### Minimum direct gap and formation energy: calculated values for crystals that contain cadmium

For 11 crystals that contain cadmium, the minimum direct gap and formation energy were calculated with PBEsol in the unnamed code. The results are listed in the table below.

| crystal | structure | minimum direct gap (eV) | formation energy (eV/atom) |
|---|---|---|---|
| Ga2CdS4 | I-4 | 2.159 | -0.714 |
| Mg2Cd3Te3Se2 | Cm | 1.072 | -0.672 |
| Zn3CdSe4 | Pmm2 | 0.938 | -0.635 |
| Cd5TeSe4 | I-4m2 | 0.369 | -0.522 |
| Mg2Zn2CdS5 | R3m | 1.708 | -1.008 |
| Cd3Cu2Sn3O8 | C2 | 0.728 | -0.993 |
| Cd5HgSeS5 | P31m | 0.690 | -0.558 |
| Mg4ZnCdO6 | Pm | 2.421 | -2.211 |
| MgCdTe2 | P3m1 | 1.289 | -0.601 |
| Cs2Cd2Br3Cl3 | Pmm2 | 1.026 | -1.458 |
| CdHClO | P6_3mc | 2.437 | -1.155 |

In most of the table, where the formation energy is higher, the minimum direct gap is smaller. The tendency does not hold for Ga2CdS4 and Cs2Cd2Br3Cl3. The formation energy of Ga2CdS4, -0.714 eV/atom, is higher than that of Cs2Cd2Br3Cl3, -1.458 eV/atom, but its minimum direct gap, 2.159 eV, is larger than the 1.026 eV of Cs2Cd2Br3Cl3. A further case is given by MgCdTe2, whose formation energy is -0.601 eV/atom and thus higher than that of Cd3Cu2Sn3O8 (-0.993 eV/atom). Its minimum direct gap, however, is larger: 1.289 eV for MgCdTe2 against 0.728 eV for Cd3Cu2Sn3O8. The 3 crystals that contain oxygen have a mean formation energy of -1.453 eV/atom. For the others the mean is -0.771 eV/atom.